Worked example: change in volume per atom and density of states near the Fermi level of point defects in crystals that contain carbon

Here 13 point defects in crystals that contain carbon are set out with their change in volume per atom and density of states near the Fermi level. None of these figures is measured: each was computed with PBEsol in VASP.

| crystal | crystal structure | defect | change in volume (%) | DOS within 0.4 eV of the Fermi level (states/eV per atom) |
|---|---|---|---|---|
| Ti2Mo2CN | I-4m2 | P-doped, cell of 30 atoms | 3.91 | 0.7 |
| HfNbCN | R3m | Bi-doped, cell of 28 atoms | 3.50 | 0.3 |
| TaW3C4 | Pmm2 | Se-doped, cell of 32 atoms | 3.32 | 0.3 |
| Ti3NbC4 | Pmmm | 12.5% B | 1.28 | 0.2 |
| TaSi2C3 | P3m1 | Sb-doped, cell of 24 atoms | 1.11 | 0.3 |
| MgZrInC | P-6m2 | B-doped, cell of 32 atoms | 1.09 | 0.3 |
| TiVCN | R3m | 25% O | 0.91 | 0.4 |
| Ta2NbC3 | P-6m2 | B-doped, cell of 36 atoms | 0.54 | 0.4 |
| SnC | R-3m | Sb-doped, cell of 28 atoms | 0.30 | 0.2 |
| ZnSnSeC | I2_12_12_1 | 12.5% As | -0.30 | 0.2 |
| Ti3Nb3Al2C4 | P3m1 | 8.33% N | -0.51 | 0.3 |
| TiMoC | P3m1 | 25% O | -0.54 | 0.5 |
| TaSiC2 | P3m1 | N-doped, cell of 32 atoms | -0.64 | 0.3 |

Of all the crystals listed, P-doped Ti2Mo2CN has the largest change in volume per atom (3.91 %) and N-doped TaSiC2 the smallest (-0.64 %). In this table there is no clear relation between the density of states near the Fermi level and the change in volume per atom.